## Crystals of space group Pbcn: density and volume per atom

VASP 6.6.1 calculations with PBEsol give the density and volume per atom of the 11 crystals of space group Pbcn listed here. Mean atomic masses derive from the chemical formulas, not from the calculations.

\begin{tabular}{lrrr}
\hline
crystal & density (g/cm³) & mean atomic mass (u) & volume per atom (Å³) \\
\hline
Ir2Se3 & 11.41 & 124 & 18.090 \\
Os2Si3 & 11.06 & 93 & 13.959 \\
ZrSe2 & 5.57 & 83 & 24.745 \\
NbVO4 & 5.44 & 35 & 10.569 \\
TiSe2 & 5.43 & 69 & 20.990 \\
Y2O3 & 5.42 & 45 & 13.828 \\
VO2 & 4.82 & 28 & 9.529 \\
LiInF4 & 4.70 & 33 & 11.647 \\
Sc2O3 & 4.09 & 28 & 11.197 \\
Al2O3 & 4.04 & 20 & 8.372 \\
Y2S3 & 3.85 & 55 & 23.630 \\
\hline
\end{tabular}

Where the mean atomic mass is higher, the volume per atom is usually larger too. Compared with Y2S3, Os2Si3 has a higher mean atomic mass, 93 u against 55 u, but a smaller volume per atom, 13.959 Å³ against 23.630 Å³.